Calculated volume per atom and band gap of crystals of space group P6_3/mmc

Calculations with WC in SIESTA 5.4.2 give the volume per atom and band gap of the 8 crystals of space group P6_3/mmc listed below.

| crystal | volume per atom (Å³) | band gap (eV) |
|---|---|---|
| C | 5.77 | 3.33 |
| Li3N | 8.80 | 1.28 |
| Li3P | 14.84 | 0.71 |
| Li3As | 16.15 | 0.66 |
| MgHfSi | 17.55 | 0.00 |
| Li3Sb | 19.72 | 0.46 |
| NaNbSe2 | 20.38 | 0.52 |
| RbGaTe2 | 32.15 | 0.00 |

In general, the volume per atom is smaller where the band gap is larger, though not in every case. NaNbSe2 and MgHfSi go against the tendency. With 0.52 eV against 0.00 eV, the band gap of NaNbSe2 is larger, while its volume per atom, 20.38 Å³, is larger than that of MgHfSi, 17.55 Å³.

WC usually underestimates band gaps compared with measurement.